Table of volume per atom, formation energy, bulk modulus and band gap for crystals that contain gallium

Below are the volume per atom, formation energy, bulk modulus and band gap of 7 crystals that contain gallium. The calculations used LDA as implemented in the unnamed plane-wave code. The band gaps here come from LDA, which usually underestimates them compared with measurement.

| crystal | structure | volume per atom (Å³) | formation energy (eV/atom) | bulk modulus (GPa) | band gap (eV) |
|---|---|---|---|---|---|
| ScGaO3 | R-3 | 10.29 | -3.012 | 217.39 | 4.4 |
| AlGaIn2O6 | P-6m2 | 10.91 | -2.325 | 207.26 | 2.0 |
| Y2ScGaN4 | R-3m | 11.95 | -1.599 | 200.10 | 0.4 |
| Sc2GaCo | P4/mmm | 15.78 | -0.555 | 113.32 | 0.0 |
| AlGa4In3P8 | R3m | 21.53 | -0.326 | 81.13 | 1.0 |
| GaAs | wurtzite | 21.97 | -0.310 | 74.34 | 0.5 |
| AlGa4In3Sb8 | R3m | 29.98 | -0.082 | 51.29 | 0.0 |

Crystals with a higher bulk modulus mostly have a larger band gap as well. The tendency does not hold for Y2ScGaN4 and AlGa4In3P8. Although Y2ScGaN4 has a higher bulk modulus (200.10 GPa against 81.13 GPa), its band gap of 0.4 eV is smaller than the 1.0 eV of AlGa4In3P8.